Maximum atomic spin moments, crystals of space group C2/m

The table lists maximum atomic spin moments for 16 crystals of space group C2/m, calculated with LDA in FLEUR. The input structures are PBE relaxed structures. The mean atomic mass column comes from the formula, not from the calculations.

| crystal | max. spin moment of an atom (μB) | mean atomic mass (u) |
|---|---|---|
| Mn2Al6Cu3Re | 2.2 | 54.05 |
| Sr2RuSnO6 | 1.2 | 49.10 |
| Mn3NiTe4 | 3.7 | 91.74 |
| Cr2CuS4 | 0.9 | 42.25 |
| Mn3CrTe4 | 3.9 | 90.90 |
| Co3Ru | 1.0 | 69.47 |
| CoCu | 1.5 | 61.24 |
| NiCu | 0.0 | 61.12 |
| Co2Pd | 1.8 | 74.76 |
| TiWSn6 | 0.0 | 118.00 |
| Ni12Pd2Pt | 0.7 | 74.15 |
| FeCo3 | 2.4 | 58.16 |
| Ni2Pt | 0.7 | 104.16 |
| Li2ZrNiO4 | 1.5 | 28.47 |
| CaMnO2 | 4.3 | 31.75 |
| CrGa4 | 2.2 | 66.18 |

No clear relation between mean atomic mass and maximum atomic spin moment shows in this table. Crystals that contain manganese (4 of them) average 3.5 μB in maximum atomic spin moment. The others average 1.2 μB.